# Computed Debye temperature, formation energy and electron mean free path at 300 K across a set of crystals that contain vanadium

Using the unnamed code, the Debye temperature, formation energy and electron mean free path at 300 K of the 15 crystals that contain vanadium collected in this table were computed with PBEsol.

| crystal | structure | elastic Debye temperature (K) | formation energy (eV/atom) | electron mean free path at 300 K (nm) |
|---|---|---|---|---|
| TiVC2 | P4/mmm | 984 | -0.7195 | 4 |
| VMo2N3 | R32 | 818 | -0.8230 | 6 |
| HfTi2VN4 | Pmm2 | 670 | -1.6231 | 4 |
| V2GaC | R3m | 662 | -0.5896 | 9 |
| VW2N3 | R32 | 654 | -0.7271 | 5 |
| VW2Si6 | Fmmm | 638 | -0.4823 | 12 |
| V3MoSi2 | Fmm2 | 586 | -0.4526 | 2 |
| TaVMoP3 | P-6 | 553 | -0.8970 | 8 |
| VMo2SiC4 | P3m1 | 483 | 0.2812 | 3 |
| VMo7 | P4/mmm | 471 | -0.0591 | 13 |
| V3Mo5 | Im-3m | 444 | -0.1173 | 15 |
| V5Ir | Cmmm | 439 | -0.3148 | 7 |
| TaVC2 | R3m | 419 | 0.0472 | 4 |
| Ti2VWSi4 | Pmm2 | 391 | -0.4246 | 7 |
| Nb7V | I4/mmm | 245 | 0.0241 | 2 |

Crystals with a higher Debye temperature tend to have a lower formation energy. An exception is VMo2SiC4: its Debye temperature (483 K) is higher than that of Ti2VWSi4 (391 K), yet its formation energy, 0.2812 eV/atom, is higher than that of Ti2VWSi4 (-0.4246 eV/atom).